**Crystals of space group Pmmm and their calculated formation energy and volume per atom**

For 10 crystals of space group Pmmm, the formation energy and volume per atom given in the table were obtained from PET-OMAD-S calculations performed with UPET.

| crystal | formation energy (eV/atom) | volume per atom (Å³) |
|---|---|---|
| Sc2ZrAs2Se2 | -1.29 | 21.858 |
| Zr2HfNbSi4 | -0.55 | 16.869 |
| ZrHf2TaSi4 | -0.48 | 16.846 |
| HfTiSiGe | -0.53 | 16.381 |
| TiTaGe2 | -0.29 | 15.864 |
| Ta3Si5 | -0.32 | 15.060 |
| Cu3TeC | 0.52 | 14.831 |
| Ti2AlCu | -0.23 | 14.684 |
| HfWSiC | 0.29 | 14.059 |
| ZrTiH2 | -0.43 | 11.256 |

- Of all entries, Sc2ZrAs2Se2 shows the largest volume per atom, 21.858 Å³, and ZrTiH2 the smallest, 11.256 Å³.
- The volume per atom tends to decrease as the formation energy increases, so that crystals whose formation energy is higher mostly show a smaller volume per atom.
- For Cu3TeC and ZrTiH2 the tendency does not hold. With 0.52 eV/atom, the formation energy of Cu3TeC is higher than the -0.43 eV/atom of ZrTiH2, yet its volume per atom, 14.831 Å³, is larger than 11.256 Å³.